This entry covers 8 crystals that contain lead. Their volume per atom and band gap were calculated with r2SCAN, using the unnamed code. The mean atomic mass is not a calculated result. It follows from the formula.

| crystal | structure | mean atomic mass (u) | volume per atom (Å³) | band gap (eV) |
|---|---|---|---|---|
| NbInPb2O6 | Amm2 | 71.8 | 14.530 | 3.33 |
| Rb2PbO2 | P2_12_12_1 | 82.0 | 24.960 | 2.77 |
| Sr2TiPbO6 | P4mm | 52.6 | 13.787 | 2.07 |
| Cu2PbO2 | I4_1/amd | 73.3 | 14.991 | 0.92 |
| Pb2TeSe | Pmmn | 155.2 | 32.162 | 0.77 |
| TaPbSe2 | P-6m2 | 136.5 | 24.481 | 0.00 |
| CaGePb | half-Heusler | 106.6 | 30.354 | 0.00 |
| Si3Ge5Pb2 | I-4m2 | 86.2 | 24.985 | 0.00 |

Split the table into the 4 crystals that contain oxygen and the rest. The mean band gap is 2.27 eV for the first group and 0.19 eV for the second. Where the mean atomic mass is higher, the band gap is mostly smaller. Pb2TeSe has a higher mean atomic mass than CaGePb, at 155.2 u against 106.6 u. Yet its band gap is larger, at 0.77 eV against 0.00 eV.